This page collects surface energy and mean nearest-neighbour distance for 10 films with (111) faces. All values come from PET-MAD-S 1.6 calculations in UPET.

| crystal | crystal structure | film | surface energy (J/m²) | mean nearest-neighbour distance (Å) |
|---|---|---|---|---|
| In(111) | bcc | 4.3 Å | 0.48 | 3.263 |
| Cd3Pd(111) | Cu3Au type | 7.2 Å | 0.74 | 2.875 |
| Au3Pd(111) | Cu3Au type | 7.0 Å | 1.08 | 2.861 |
| In2Au(111) | antifluorite | 11.6 Å | 0.62 | 2.832 |
| Rh(111) | fcc | 4.4 Å | 2.44 | 2.609 |
| FeIr3(111) | Cu3Au type | 6.5 Å | 2.65 | 2.578 |
| Cu3Au(111) | Cu3Au type | 6.5 Å | 1.35 | 2.578 |
| Mo(111) | bcc | 7.2 Å | 3.36 | 2.563 |
| LiZn(111) | Fd-3m | 7.1 Å | 0.68 | 2.552 |
| CdF2(111) | fluorite | 15.8 Å | 0.51 | 2.326 |

Of all crystals in the table, In(111) has the largest mean nearest-neighbour distance (3.263 Å) and CdF2(111) the smallest (2.326 Å). In this table, surface energy and mean nearest-neighbour distance show no clear relation.